# Overview of minimum optical phonon frequency, maximum zone-centre phonon frequency without LO shift, effective hole mass and mean nearest-neighbour distance for crystals of space group R-3m that contain nitrogen

For 8 crystals of space group R-3m that contain nitrogen, the table lists minimum optical phonon frequency, maximum zone-centre phonon frequency without LO shift, effective hole mass and mean nearest-neighbour distance. These are calculated values, obtained with PBEsol in VASP.

```
crystal  min. optical phonon at Γ (cm⁻¹)  max. phonon at Γ, no LO shift (cm⁻¹)  hole mass (mₑ)  mean nearest-neighbour distance (Å)
LiN3                              114.06                                2276.9             2.0                                 1.44
Ba2NCl                             66.39                                 359.9             1.6                                 2.89
Si5PbN8                           122.62                                 874.9             0.9                                 1.86
Li9P2N                            −96.43                                 668.7             0.9                                 2.18
CaGeN2                            126.27                                 953.2             0.8                                 1.88
AlBN2                            −465.32                                 854.1             0.7                                 1.86
Sc3GaN4                           105.90                                 660.2             0.7                                 2.20
HfSi5N8                           106.38                                 936.6             0.6                                 1.84
```

Ba2NCl has the largest mean nearest-neighbour distance in the table, at 2.89 Å, and LiN3 the smallest, at 1.44 Å. If you compare two crystals, the one with the larger mean nearest-neighbour distance usually has the lower maximum zone-centre phonon frequency without LO shift. The trend breaks down for CaGeN2 and Si5PbN8. Although CaGeN2 has the larger mean nearest-neighbour distance of the two (1.88 Å and 1.86 Å), its maximum zone-centre phonon frequency without LO shift is higher than that of Si5PbN8 (953.2 cm⁻¹ and 874.9 cm⁻¹). Imaginary phonon frequencies are given as negative numbers in the table. A negative value therefore means the structure isn't stable in this form.